## Results: longitudinal speed of sound, shear modulus, Poisson's ratio and Debye temperature of crystals of space group C2 that contain oxygen

This section reports the longitudinal speed of sound, shear modulus, Poisson's ratio and Debye temperature of 10 crystals of space group C2 that contain oxygen. The values were calculated with MACE, using MACE-MPA-0.

```json
[
  {"crystal": "Mg3ZnSi4O12", "longitudinal speed of sound (km/s)": 7.102, "shear modulus (GPa)": 54, "Poisson's ratio": 0.252, "elastic Debye temperature (K)": 600.4},
  {"crystal": "LuInSi2O7", "longitudinal speed of sound (km/s)": 6.523, "shear modulus (GPa)": 65, "Poisson's ratio": 0.306, "elastic Debye temperature (K)": 493.1},
  {"crystal": "La3Y3Ta2O14", "longitudinal speed of sound (km/s)": 5.773, "shear modulus (GPa)": 71, "Poisson's ratio": 0.261, "elastic Debye temperature (K)": 444.4},
  {"crystal": "ZrTiGe4O12", "longitudinal speed of sound (km/s)": 5.741, "shear modulus (GPa)": 41, "Poisson's ratio": 0.277, "elastic Debye temperature (K)": 437.5},
  {"crystal": "Li4C2SO5", "longitudinal speed of sound (km/s)": 5.720, "shear modulus (GPa)": 21, "Poisson's ratio": 0.262, "elastic Debye temperature (K)": 478.3},
  {"crystal": "MgZn3Cd2O6", "longitudinal speed of sound (km/s)": 5.230, "shear modulus (GPa)": 31, "Poisson's ratio": 0.368, "elastic Debye temperature (K)": 334.4},
  {"crystal": "Lu2Y2S5O", "longitudinal speed of sound (km/s)": 4.616, "shear modulus (GPa)": 27, "Poisson's ratio": 0.341, "elastic Debye temperature (K)": 268.3},
  {"crystal": "ZrSi2GeO8", "longitudinal speed of sound (km/s)": 3.666, "shear modulus (GPa)": 17, "Poisson's ratio": 0.097, "elastic Debye temperature (K)": 308.7},
  {"crystal": "SrCdAg4O4", "longitudinal speed of sound (km/s)": 2.682, "shear modulus (GPa)": 8, "Poisson's ratio": 0.390, "elastic Debye temperature (K)": 143.2},
  {"crystal": "Tl3Cu5O4", "longitudinal speed of sound (km/s)": 2.180, "shear modulus (GPa)": 4, "Poisson's ratio": 0.439, "elastic Debye temperature (K)": 91.6}
]
```

In general, the longitudinal speed of sound is higher where the shear modulus is higher. This does not hold for La3Y3Ta2O14 compared with Mg3ZnSi4O12. With a higher shear modulus, 71 GPa versus 54 GPa, La3Y3Ta2O14 nonetheless has a lower longitudinal speed of sound, 5.773 km/s versus 7.102 km/s. The lowest shear modulus was calculated for Tl3Cu5O4, 4 GPa, whereas La3Y3Ta2O14 reaches the highest shear modulus in the set, 71 GPa.